## Exercise: band gap and mean nearest-neighbour distance across films that contain zinc

Here 20 films that contain zinc are compared by their band gap and mean nearest-neighbour distance, each value calculated with LDA as implemented in CP2K 2026.2.

\begin{tabular}{lrrrr}
\hline
crystal & crystal structure & film & band gap (eV) & mean nearest-neighbour distance (Å) \\
\hline
CaZnBiF(100) & P4/nmm & 6.3 Å & 0.00 & 2.433 \\
MgZn2CdO4(010) & Amm2 & 11.8 Å & 0.00 & 1.931 \\
Mg2ZnHgO4(110) & – & 8 Å, Hg at the surface & 0.00 & 2.083 \\
ZnCoAsBr(11-20) & R3m & 7.0 Å & 0.00 & 2.332 \\
MgZnAg6(100) & – & 8 Å, Zn at the surface & 0.00 & 2.746 \\
ZnNi2Cu(110) & Heusler & 6.0 Å & 0.00 & 2.380 \\
MgZnCuO3(001) & – & 9 Å, Cu at the surface & 0.00 & 2.014 \\
Ca2ZnN2(100) & I4/mmm & 7.1 Å & 0.00 & 1.969 \\
Zn3Ga2(10-10) & – & 12 Å, Ga at the surface & 0.00 & 2.597 \\
Zn3Hg2SeS4(010) & Imm2 & 5.9 Å & 1.07 & 2.337 \\
ZnO(110) & zinc blende & 9.7 Å & 1.16 & 1.906 \\
MgZnO2(110) & – & 8 Å, Zn at the surface & 1.24 & 2.096 \\
HgZnTe2(11-20) & R3m & 8.9 Å & 1.25 & 2.629 \\
Zn5Cd3Sn2O10(11-20) & – & 8 Å, Sn at the surface & 1.34 & 1.970 \\
Zn7Al7Sb2P5S7(11-20) & – & 13 Å, Sb at the surface & 1.53 & 2.305 \\
ZnCdTe2(11-20) & P3m1 & 6.6 Å & 1.91 & 2.620 \\
ZnCdSe2(11-20) & P3m1 & 6.2 Å & 1.93 & 2.432 \\
ZnCd4Se2S3(100) & Imm2 & 4.1 Å & 2.15 & 2.388 \\
Zn2SeS(11-20) & R3m & 7.8 Å & 2.18 & 2.285 \\
ZnS(10-10) & wurtzite & 9.8 Å & 2.26 & 2.246 \\
\hline
\end{tabular}

Within this table, mean nearest-neighbour distance and band gap show no clear relation. The 5 crystals that contain sulfur have a mean band gap of 1.84 eV. The others average 0.59 eV. Both ZnCoAsBr(11-20) and Zn3Hg2SeS4(010) have close values of mean nearest-neighbour distance (2.332 Å and 2.337 Å), yet ZnCoAsBr(11-20) has a band gap of 0.00 eV and Zn3Hg2SeS4(010) one of 1.07 eV.